## Calculated mean nearest-neighbour distance, minimum optical phonon frequency and lattice parameter c for crystals of space group P6_3/mmc that contain sulfur

Using the unnamed code and rVV10, the mean nearest-neighbour distance, minimum optical phonon frequency and lattice parameter c were calculated for 9 crystals of space group P6_3/mmc that contain sulfur, as listed in the table below.

```json
[
  {"crystal": "SnS2", "mean nearest-neighbour distance (Å)": 2.68, "min. optical phonon at Γ (cm⁻¹)": -104.65, "c (Å)": 11.873},
  {"crystal": "InS", "mean nearest-neighbour distance (Å)": 2.57, "min. optical phonon at Γ (cm⁻¹)": 23.68, "c (Å)": 16.051},
  {"crystal": "TaS2", "mean nearest-neighbour distance (Å)": 2.50, "min. optical phonon at Γ (cm⁻¹)": 18.08, "c (Å)": 12.353},
  {"crystal": "TiS2", "mean nearest-neighbour distance (Å)": 2.46, "min. optical phonon at Γ (cm⁻¹)": 24.47, "c (Å)": 11.961},
  {"crystal": "WS2", "mean nearest-neighbour distance (Å)": 2.44, "min. optical phonon at Γ (cm⁻¹)": 23.95, "c (Å)": 12.478},
  {"crystal": "MoS2", "mean nearest-neighbour distance (Å)": 2.44, "min. optical phonon at Γ (cm⁻¹)": 29.37, "c (Å)": 12.422},
  {"crystal": "VS2", "mean nearest-neighbour distance (Å)": 2.38, "min. optical phonon at Γ (cm⁻¹)": 28.84, "c (Å)": 12.058},
  {"crystal": "GaS", "mean nearest-neighbour distance (Å)": 2.37, "min. optical phonon at Γ (cm⁻¹)": 24.03, "c (Å)": 15.404},
  {"crystal": "AlS", "mean nearest-neighbour distance (Å)": 2.34, "min. optical phonon at Γ (cm⁻¹)": 27.24, "c (Å)": 15.758}
]
```

Of all the crystals listed, SnS2 comes out with the largest mean nearest-neighbour distance (2.68 Å), while AlS has the smallest (2.34 Å). A larger mean nearest-neighbour distance tends to come with a lower minimum optical phonon frequency in this table. It does not hold for MoS2 and GaS. Here the crystal with the larger mean nearest-neighbour distance, MoS2 (2.44 Å against 2.37 Å), is also the one whose minimum optical phonon frequency is higher (29.37 cm⁻¹ against 24.03 cm⁻¹).

Keep in mind that the table lists imaginary frequencies as negative values, and that a structure with an imaginary frequency is not stable in this form.